For 11 crystals of space group I-42m, the maximum atomic spin moment, band gap and formation energy were calculated with PBEsol, using VASP, and are given in the following table. Unlike the other columns, the mean atomic mass is obtained from the formula and not from calculation.

```json
[
  {"crystal": "Li2MnSnS4", "mean atomic mass (u)": 39, "max. spin moment of an atom (μB)": 4.15, "band gap (eV)": 0.65, "formation energy (eV/atom)": -0.8180},
  {"crystal": "LaAl2FeO6", "mean atomic mass (u)": 34, "max. spin moment of an atom (μB)": 3.90, "band gap (eV)": 0.48, "formation energy (eV/atom)": -2.6475},
  {"crystal": "ZrTl2NiTe4", "mean atomic mass (u)": 134, "max. spin moment of an atom (μB)": 0.61, "band gap (eV)": 0.00, "formation energy (eV/atom)": -0.2743},
  {"crystal": "MnCu2SnS4", "mean atomic mass (u)": 54, "max. spin moment of an atom (μB)": 4.00, "band gap (eV)": 0.00, "formation energy (eV/atom)": -0.4115},
  {"crystal": "Cu3BiO4", "mean atomic mass (u)": 58, "max. spin moment of an atom (μB)": 0.23, "band gap (eV)": 0.00, "formation energy (eV/atom)": -0.6607},
  {"crystal": "Mn4CoNiCu2Sb4", "mean atomic mass (u)": 79, "max. spin moment of an atom (μB)": 3.72, "band gap (eV)": 0.00, "formation energy (eV/atom)": -0.0110},
  {"crystal": "MnAg2GeSe4", "mean atomic mass (u)": 82, "max. spin moment of an atom (μB)": 4.15, "band gap (eV)": 0.00, "formation energy (eV/atom)": -0.0582},
  {"crystal": "Mn2GaAgSe4", "mean atomic mass (u)": 75, "max. spin moment of an atom (μB)": 4.24, "band gap (eV)": 0.00, "formation energy (eV/atom)": -0.3217},
  {"crystal": "Cs6ZnCuCl10", "mean atomic mass (u)": 71, "max. spin moment of an atom (μB)": 0.50, "band gap (eV)": 0.00, "formation energy (eV/atom)": -1.6705},
  {"crystal": "FeCu2SnS4", "mean atomic mass (u)": 54, "max. spin moment of an atom (μB)": 2.97, "band gap (eV)": 0.00, "formation energy (eV/atom)": -0.3549},
  {"crystal": "MnTl2GeTe4", "mean atomic mass (u)": 131, "max. spin moment of an atom (μB)": 4.06, "band gap (eV)": 0.00, "formation energy (eV/atom)": -0.1297}
]
```

The formation energy ranges from −2.6475 eV/atom for LaAl2FeO6 to −0.0110 eV/atom for Mn4CoNiCu2Sb4. A higher mean atomic mass goes, as a rule, with a higher formation energy. Of ZrTl2NiTe4 and Mn4CoNiCu2Sb4, it is ZrTl2NiTe4 that has the higher mean atomic mass (134 u, against 79 u for Mn4CoNiCu2Sb4). Its formation energy, however, is lower: −0.2743 eV/atom against −0.0110 eV/atom. Another case of this kind concerns Cs6ZnCuCl10 and MnCu2SnS4. Although the mean atomic mass of Cs6ZnCuCl10 (71 u) is higher than that of MnCu2SnS4 (54 u), the formation energy of Cs6ZnCuCl10, −1.6705 eV/atom, is lower than the −0.4115 eV/atom found for MnCu2SnS4. The 6 crystals that contain manganese have a mean formation energy of −0.2917 eV/atom. For the remaining crystals the mean is −1.1216 eV/atom.